### Calculated change in volume per atom and substitution energy of point defects in crystals that contain nitrogen

Calculated values of change in volume per atom and substitution energy are reported here for 15 point defects in crystals that contain nitrogen. All calculations used MACE-MPA-0 as implemented in MACE.

| crystal | crystal structure | defect | change in volume (%) | substitution energy (eV) |
|---|---|---|---|---|
| ScAlGa4N6 | Cm | P-doped, cell of 36 atoms | 3.63 | 3.64 |
| Y6ScInN8 | C2/m | Ba-doped, cell of 32 atoms | 3.40 | 5.05 |
| Zr7HfN8 | C2/m | Bi-doped, cell of 32 atoms | 2.40 | 7.19 |
| ScGaN2 | R-3m | Sn-doped, cell of 28 atoms | 2.02 | 1.84 |
| V2N3 | P-3m1 | Mo-doped, cell of 35 atoms | 1.10 | 1.44 |
| Ge3N4 | P6_3/m | Ni-doped, cell of 42 atoms | 0.72 | 3.62 |
| GaAl3N4 | P-43m | C-doped, cell of 32 atoms | 0.48 | 3.40 |
| W2MoN3 | P-6m2 | C-doped, cell of 24 atoms | 0.38 | 0.58 |
| AlGaB2N4 | P3m1 | Zn-doped, cell of 32 atoms | 0.30 | 0.77 |
| TaNb3N4 | Cm | O-doped, cell of 24 atoms | 0.24 | -0.62 |
| Al3GaIn2N6 | P3m1 | Zn-doped, cell of 48 atoms | -0.05 | 1.27 |
| Ge2SiN4 | Cc | Ga-doped, cell of 28 atoms | -0.13 | 0.04 |
| ScAlN2 | R-3m | O-doped, cell of 28 atoms | -0.37 | -2.85 |
| InAlN2 | I-42d | Ge-doped, +1.2% biaxial strain in the (001) plane, cell of 32 atoms | -0.55 | -0.09 |
| YScAl2N4 | P2/m | Ti-doped, cell of 32 atoms | -0.86 | 0.77 |

The highest substitution energy in the table belongs to Bi-doped Zr7HfN8 (7.19 eV), the lowest to O-doped ScAlN2 (-2.85 eV). A higher substitution energy mostly goes with a larger change in volume per atom in this table.

The tendency does not hold for Ti-doped YScAl2N4 compared with O-doped TaNb3N4. With substitution energy values of 0.77 eV and -0.62 eV, their changes in volume per atom are -0.86 % and 0.24 %, so the change in volume per atom of Ti-doped YScAl2N4 is smaller. P-doped ScAlGa4N6 and Ni-doped Ge3N4 are nearly matched in substitution energy, at 3.64 eV and 3.62 eV. Their change in volume per atom values, 3.63 % and 0.72 %, are not.